Fluorine-doped crystals and their substitution energy, change in volume per atom and distance to the site's neighbours

The table lists the substitution energy, change in volume per atom and distance to the site's neighbours of 6 fluorine-doped crystals. All values were calculated with PET-MAD-S 1.6 in UPET.

```json
[
  {"crystal": "AcH2", "crystal structure": "fluorite", "defect": "F-doped, cell of 48 atoms", "substitution energy (eV)": -5.00, "change in volume (%)": 0.432, "mean distance to neighbours (Å)": 2.6297},
  {"crystal": "Zr4HfC2N3", "crystal structure": "R3m", "defect": "F-doped, cell of 30 atoms", "substitution energy (eV)": -2.94, "change in volume (%)": 0.338, "mean distance to neighbours (Å)": 2.4863},
  {"crystal": "HfTaC2", "crystal structure": "R-3m", "defect": "F-doped, cell of 28 atoms", "substitution energy (eV)": -2.28, "change in volume (%)": 1.474, "mean distance to neighbours (Å)": 2.4743},
  {"crystal": "InN", "crystal structure": "wurtzite", "defect": "F-doped, cell of 36 atoms", "substitution energy (eV)": -2.58, "change in volume (%)": 1.208, "mean distance to neighbours (Å)": 2.3865},
  {"crystal": "ZrHfTiN3", "crystal structure": "P3m1", "defect": "F-doped, cell of 24 atoms", "substitution energy (eV)": 0.06, "change in volume (%)": 1.274, "mean distance to neighbours (Å)": 2.3856},
  {"crystal": "TaNbC", "crystal structure": "C2/m", "defect": "F-doped, +1.5% biaxial strain in the (11-20) plane, cell of 24 atoms", "substitution energy (eV)": 0.31, "change in volume (%)": 0.023, "mean distance to neighbours (Å)": 2.3302}
]
```

F-doped HfTaC2 has the largest change in volume per atom, at 1.474 %, and F-doped TaNbC the smallest, at 0.023 %. The distance to the site's neighbours shows no clear trend with the change in volume per atom.

Defect energies are given for neutral defects, with atoms exchanged with the pure elements.